Point defects in crystals that contain arsenic: calculated change in volume per atom and density of states near the Fermi level

Calculated values of the change in volume per atom and density of states near the Fermi level are presented for 11 point defects in crystals that contain arsenic. The calculations were carried out with VASP at the PBEsol level.

| crystal | crystal structure | defect | change in volume (%) | DOS within 0.4 eV of the Fermi level (states/eV per atom) |
|---|---|---|---|---|
| ThSc3As4 | Pm-3m | 12.5% Sn | 2.059 | 0.313 |
| Cu3AsSe4 | I-42m | I-doped, cell of 32 atoms | 1.776 | 0.435 |
| Ga4In2Sb5As | Pm | Pb-doped, cell of 24 atoms | 1.602 | 0.142 |
| LiRh2As | Heusler | Pt-doped, cell of 32 atoms | 0.807 | 0.606 |
| Ga6AsP2N3 | P3m1 | 16.7% Mg | 0.765 | 0.161 |
| MoAs2 | C2/m | 8.33% Ta | 0.605 | 0.400 |
| AlNi4As3 | P-6m2 | Ge-doped, cell of 32 atoms | 0.013 | 0.523 |
| Sn4As3P | Pm-3m | S-doped, cell of 32 atoms | -0.192 | 0.352 |
| Ga3As2N | P3m1 | Si-doped, cell of 24 atoms | -0.612 | 0.137 |
| Pd2As | P-62m | 16.7% Ge | -0.693 | 0.476 |
| Cu4SbAs | P4mm | P-doped, cell of 24 atoms | -0.826 | 0.294 |

Values of the change in volume per atom range from -0.826 % for P-doped Cu4SbAs to 2.059 % for ThSc3As4 with 12.5% Sn. The data provide no clear evidence of a correlation between the density of states near the Fermi level and the change in volume per atom.